Using r2SCAN+D3(BJ)-ATM as implemented in the unnamed plane-wave code, the density, electronic permittivity and mean nearest-neighbour distance were computed for 8 crystals of two elements. The table summarizes these values. Unlike the other columns, the mean atomic mass is not calculated but is fixed by the chemical formula.

```
crystal    structure  density (g/cm³)  electronic relative permittivity  mean atomic mass (u)  mean nearest-neighbour distance (Å)
BeTe     zinc blende            5.086                              6.91                  68.3                                2.438
SiS2          P3_221            2.405                              5.48                  30.7                                2.136
TiO2        I4_1/amd            3.901                              6.01                  26.6                                1.930
CdS         wurtzite            4.779                              5.39                  72.2                                2.534
ZnTe     zinc blende            5.689                              7.83                  96.5                                2.635
SiO2          P3_221            2.685                              2.40                  20.0                                1.611
GeC           P6_3mc            5.945                              7.54                  42.3                                1.971
TiO2          rutile            4.273                              6.99                  26.6                                1.946
```

The electronic permittivity ranges from 2.40 for SiO2 to 7.83 for ZnTe. Crystals with a higher density tend to have a higher electronic permittivity as well, although the relation is not strict. Not every pair follows this rule. With 4.779 g/cm³ against 3.901 g/cm³, CdS has a higher density than TiO2 (I4_1/amd), but its electronic permittivity is lower: 5.39 compared with 6.01.